Calculated distance to the site's neighbours and substitution energy of 11 yttrium-doped crystals. Method PET-OMat-S, program UPET.

| crystal | crystal structure | defect | mean distance to neighbours (Å) | substitution energy (eV) |
|---|---|---|---|---|
| ZnCdO2 | P3m1 | Y-doped, cell of 36 atoms | 2.14 | -5.28 |
| ZrTiO4 | I-4m2 | Y-doped, cell of 30 atoms | 2.22 | 1.71 |
| ZrO2 | P4_2/nmc | Y-doped, cell of 24 atoms | 2.28 | 2.10 |
| HfSiC2 | R3m | Y-doped, +2.25% biaxial strain in the (0001) plane, cell of 28 atoms | 2.31 | 1.59 |
| ZrC | rock salt | Y-doped, cell of 32 atoms | 2.43 | 1.74 |
| KCuH3 | I4/mcm | Y-doped, cell of 40 atoms | 2.43 | -2.18 |
| HfIr3 | Cu3Au type | Y-doped, cell of 32 atoms | 2.86 | 1.63 |
| ThWB4 | Cmmm | Y-doped, cell of 24 atoms | 2.89 | -0.18 |
| Hf2Ti5NbSi8 | Pmm2 | Y-doped, cell of 32 atoms | 3.02 | 0.21 |
| BaCaSi4 | P2/m | Y-doped, cell of 24 atoms | 3.07 | -0.02 |
| SrAl4 | I4/mmm | Y-doped, cell of 25 atoms | 3.46 | 0.07 |

Distance to the site's neighbours shows no clear dependence on substitution energy among these crystals. Of all entries, Y-doped SrAl4 has the largest distance to the site's neighbours and Y-doped ZnCdO2 the smallest distance to the site's neighbours, with 3.46 Å and 2.14 Å. Mean distance to the site's neighbours: 2.21 Å for the 3 crystals that contain oxygen, 2.81 Å for the rest. The defects are neutral, and their energies refer to atoms exchanged with the pure elements.